### Calculated minimum direct gaps of crystals of space group Fm-3m

The table below lists the minimum direct gaps of 6 crystals of space group Fm-3m, which I calculated with PBEsol in FLEUR MaX-R8.1. Before these calculations, the structures had been relaxed with another method, namely LDA. Unlike the other values, the mean atomic mass follows from the chemical formula and not from the calculations.

```
crystal    mean atomic mass (u)  minimum direct gap (eV)
Cs2LiYF6                   47.6                     7.88
Cs2NaYF6                   49.2                     7.52
Cs2KYF6                    50.8                     7.00
Cs2RbYF6                   55.4                     6.55
SrHf2PbO6                  74.8                     3.28
Sr2FeI6                   110.3                     0.49
```

The ranking by minimum direct gap turns into the ranking by mean atomic mass when it is read from the other end. If we sort the table by minimum direct gap, Sr2FeI6 comes at one end with 0.49 eV and Cs2LiYF6 at the other with 7.88 eV. I find a fall in minimum direct gap at each step of Cs2LiYF6 7.88 eV, Cs2NaYF6 7.52 eV, Cs2KYF6 7.00 eV, Cs2RbYF6 6.55 eV, where one element is replaced by the one below it in the group.